Crystals of space group P3m1: calculated mean nearest-neighbour distance and elastic constant C11

For 9 crystals of space group P3m1, the mean nearest-neighbour distance and elastic constant C11 were calculated in VASP at the PBE level and are listed below.

```
crystal    mean nearest-neighbour distance (Å)  C11 (GPa)
AlBN2                                    1.649        413
ZnSiN2                                   1.792        299
MgSnN2                                   2.065        205
Al3P2N                                   2.144        157
MgZn2HgO4                                2.021        143
Be3HgS4                                  2.150        125
Zn3CdSe4                                 2.505         82
ZnCd2SeS2                                2.511         80
Pb2SbI                                   3.194         33
```

Of all entries, AlBN2 has the highest elastic constant C11 at 413 GPa, while Pb2SbI has the lowest at 33 GPa. By and large, mean nearest-neighbour distance decreases as elastic constant C11 increases across these crystals.

Compare MgSnN2 with MgZn2HgO4. The elastic constant C11 of MgSnN2 is higher (205 GPa against 143 GPa), yet its mean nearest-neighbour distance (2.065 Å) is larger than that of MgZn2HgO4 (2.021 Å). The 4 crystals that contain nitrogen have a mean elastic constant C11 of 268 GPa. The others average 93 GPa.